**Substitution energy and maximum gap near the Fermi level of tin-doped crystals from calculation**

Listed below are 11 tin-doped crystals with their substitution energy and maximum gap near the Fermi level, all calculated with r2SCAN in GPAW 26.7.0.

| crystal | crystal structure | defect | substitution energy (eV) | max. gap near the Fermi level (eV) |
|---|---|---|---|---|
| B | R-3m | Sn-doped, cell of 48 atoms | 7.8 | 1.1 |
| CrSi2 | P6_422 | Sn-doped, cell of 27 atoms | 2.7 | 0.5 |
| B3AsP2 | Imm2 | Sn-doped, cell of 30 atoms | 2.6 | 1.0 |
| AlInAsP | Pmm2 | Sn-doped, cell of 32 atoms | 2.2 | 1.2 |
| Na4HgP2 | R-3m | Sn-doped, cell of 28 atoms | 1.7 | 0.5 |
| AlGaSbAs | Pmm2 | Sn-doped, cell of 32 atoms | 1.2 | 0.2 |
| Ga2Te5 | I4/m | Sn-doped, cell of 28 atoms | 1.2 | 0.6 |
| InAlN2 | R3m | Sn-doped, cell of 28 atoms | 1.1 | 1.2 |
| Hf4CoIr3Sb4 | P-43m | Sn-doped, cell of 24 atoms | 0.8 | 1.2 |
| SiGe | Imm2 | Sn-doped, cell of 32 atoms | 0.5 | 0.6 |
| GeTe | R3m | Sn-doped, cell of 54 atoms | -0.3 | 0.6 |

In this set, knowing the maximum gap near the Fermi level of a crystal says little about its substitution energy. Values of substitution energy range from -0.3 eV for Sn-doped GeTe up to 7.8 eV for Sn-doped B.

Defect energies here are for neutral defects, with atoms exchanged with the pure elements.